# Table of band gap and volume per atom for crystals that contain oxygen

Unnamed-code calculations with PBEsol gave the band gap and volume per atom of the 13 crystals that contain oxygen in the table.

```
crystal     structure  band gap (eV)  volume per atom (Å³)
SiGeO4            I-4           4.74                  15.4
YNbPb2O6        Fm-3m           2.22                  14.4
WMoO6            Pmma           0.20                  13.7
WMoO6            P4cc           0.81                  13.5
BaCaNb2O6      P4/mmm           0.00                  13.1
Ag2SiO3          Pmmn           0.00                  12.6
Hf2TiGeO8        C222           2.89                  12.4
Ga2CO             R3m           0.00                  12.3
Si2CO6           C222           5.89                  11.6
CdGeO3            R-3           1.60                  11.3
SrAl2SnO6      P4/mmm           0.00                  10.3
V2WO6        P4_2/mnm           0.00                  10.2
Na2Al3AgO6       C2/c           2.07                   9.9
```

A plot of volume per atom against band gap for these crystals would show scatter rather than a trend. No crystal in the table exceeds SiGeO4 in volume per atom (15.4 Å³), and none falls below Na2Al3AgO6 (9.9 Å³).